This entry collects mean nearest-neighbour distance and density for 17 crystals that contain aluminium. The values come from PET-OMAD-S calculations carried out in UPET.

| crystal | structure | mean nearest-neighbour distance (Å) | density (g/cm³) |
|---|---|---|---|
| Al2GaIn3N6 | Cm | 1.963 | 5.84 |
| AlCo2CuO4 | C2/m | 1.881 | 5.78 |
| AlGa2In3As6 | P31m | 2.505 | 5.21 |
| Al3GaAs3P | Pmm2 | 2.413 | 3.80 |
| Al2GaN3 | P-3m1 | 2.043 | 5.29 |
| GaAlN2 | Pca2_1 | 1.903 | 4.74 |
| AlInBAs3 | Imm2 | 2.336 | 4.95 |
| Al3Ir | Cu3Au type | 2.724 | 7.94 |
| AlGaBi2 | P3m1 | 2.742 | 6.71 |
| Al2Ru | P-3m1 | 2.538 | 5.87 |
| AlGaAu | half-Heusler | 2.610 | 8.91 |
| AlIn3AsP3 | Aem2 | 2.449 | 4.54 |
| Al2GaIn2Sb5 | Cm | 2.688 | 5.15 |
| AlGa5PN5 | P3m1 | 1.965 | 5.32 |
| ScAl3N4 | Cc | 1.911 | 3.34 |
| Li13Al5 | P-3m1 | 2.697 | 1.27 |
| AlGaIn2O4 | P-31m | 2.025 | 6.61 |

Knowing the mean nearest-neighbour distance of a crystal in this set gives little indication of its density. The highest density here belongs to AlGaAu (8.91 g/cm³), and the lowest to Li13Al5 (1.27 g/cm³).